Using UPET, the elastic constant C12, elastic constant C44, Young's modulus and Debye temperature of the 8 crystals of space group P-6m2 that contain silicon collected in this table were computed with PET-OMat-S.

```
crystal      C12 (GPa)  C44 (GPa)  Young's modulus (GPa)  elastic Debye temperature (K)
SiC              146.6     109.20                 419.28                         1157.5
ZrNi6Si4         139.2      93.82                 204.71                          487.6
TaNi6Si3Ge3      117.2      82.17                 193.98                          424.6
Lu2NiSi3         102.0      64.12                 116.97                          307.5
NdFeAgSi3         88.7      43.62                  83.89                          285.6
NaScNi4Si2        80.2      26.25                 101.74                          385.9
NaLaNi4Si2        70.4      14.58                  81.66                          309.1
NaYNi4Si2         67.2      17.51                  88.37                          342.1
```

Crystals with a higher elastic constant C44 tend to have a higher Young's modulus as well. One deviation concerns NdFeAgSi3 and NaScNi4Si2, where the elastic constant C44 is higher for NdFeAgSi3 (43.62 GPa, compared with 26.25 GPa for NaScNi4Si2) but the Young's modulus of NdFeAgSi3 (83.89 GPa) is lower than that of NaScNi4Si2 (101.74 GPa). With 419.28 GPa, SiC shows the highest Young's modulus in the table, while the lowest Young's modulus, 81.66 GPa, belongs to NaLaNi4Si2.